Table of lattice parameter c and band gap for crystals of space group P-4m2

Calculations with PW91, performed in Quantum ESPRESSO, provide the lattice parameter c and band gap of the 12 crystals of space group P-4m2 tabulated below. Band gaps from PW91 generally fall short of measured band gaps.

```
crystal	c (Å)	band gap (eV)
ZrHfO4	5.25	4.28
LuNbO4	5.32	1.82
YTaO4	5.43	2.46
Sb2AsN	5.62	0.00
Ga2AsP	5.62	0.77
In2AsN	5.65	0.00
Cd2TeSe	6.39	0.35
Na2LiInP2	7.09	0.41
Mg2CdAs2	7.11	0.00
Na2InCuP2	7.12	0.00
Na2InAgP2	7.18	0.00
Na2InAuP2	7.19	0.00
```

The band gap and the lattice parameter c show a broad tendency to run in opposite directions. Crystals with a larger band gap mostly have a smaller lattice parameter c. Against this tendency, Na2LiInP2 has a larger band gap than Sb2AsN (0.41 eV and 0.00 eV) but a larger lattice parameter c (7.09 Å and 5.62 Å).